## Density and mean nearest-neighbour distance for a set of crystals that contain lanthanum

This table covers 13 crystals that contain lanthanum. The columns give density and mean nearest-neighbour distance, calculated with PBE+D3 using VASP 6.6.1. The formula of each crystal fixes its mean atomic mass. The calculations play no part in it.

| crystal | structure | density (g/cm³) | mean atomic mass (u) | mean nearest-neighbour distance (Å) |
|---|---|---|---|---|
| LaMg | CsCl type | 4.560 | 82 | 3.3796 |
| LaHS | P4/nmm | 5.378 | 57 | 2.6269 |
| LaS | rock salt | 5.739 | 85 | 2.9136 |
| LaSb | rock salt | 6.314 | 130 | 3.2483 |
| SrLaGaO4 | I4mm | 6.360 | 51 | 2.1158 |
| CaLa2Cu2O6 | I4/mmm | 6.396 | 49 | 2.1059 |
| SrLa2Cu2O6 | I4/mmm | 6.635 | 54 | 2.1249 |
| LaTe | rock salt | 6.653 | 133 | 3.2159 |
| LaZn | CsCl type | 6.661 | 102 | 3.2101 |
| LaIn2BiO6 | P-3m1 | 7.141 | 67 | 2.1886 |
| LaAg | CsCl type | 7.497 | 123 | 3.2866 |
| La2Cu2PbO6 | I4/mmm | 7.869 | 64 | 2.1301 |
| LaHg | CsCl type | 9.814 | 170 | 3.3415 |

The largest mean nearest-neighbour distance belongs to LaMg. The smallest belongs to CaLa2Cu2O6. Crystals with a higher mean atomic mass mostly have a larger mean nearest-neighbour distance as well. LaTe and LaMg go against the tendency. The mean atomic mass is higher for LaTe, at 133 u against 82 u. Its mean nearest-neighbour distance is still smaller, at 3.2159 Å against 3.3796 Å.